**Computed values of volume per atom and formation energy for crystals of four elements**

The following table contains volume per atom and formation energy for 10 crystals of four elements. The values were calculated with the unnamed code at the RPBE level. Mean atomic masses are obtained from the formulas alone and were not calculated.

```
crystal              volume per atom (Å³)  mean atomic mass (u)  formation energy (eV/atom)
CoCuSbP (P3m1)                       16.5                    69                      −0.046
KTi2TaO6 (P4mm)                      15.1                    41                      −2.433
Ba2ZnMoO6 (Fm-3m)                    14.1                    53                      −2.156
KSc2TaO6 (P4mm)                      13.7                    41                      −2.677
TiWPC (R3m)                          13.0                    69                      −0.510
KTaAl2O6 (P4mm)                      12.1                    37                      −2.152
Mg2Co3Ni3C2 (P-4m2)                  11.2                    43                      −0.105
TiWCO (R3m)                          11.0                    65                      −0.988
TiWBC (R3m)                          10.9                    64                      −0.459
TiWCN (R3m)                          10.3                    64                      −0.586
```

The values in the table give no indication of a clear link between the formation energy and the volume per atom. Averaged over the 5 crystals that contain carbon, the volume per atom is 11.3 Å³. For the other crystals the average is 14.3 Å³. Of all entries, the volume per atom is largest for CoCuSbP (16.5 Å³) and smallest for TiWCN (10.3 Å³).

RPBE usually gives volumes slightly above the measured values. The densities are accordingly slightly too low. Whether each of these crystals can actually be made is not shown by such calculations, and some are known only on paper.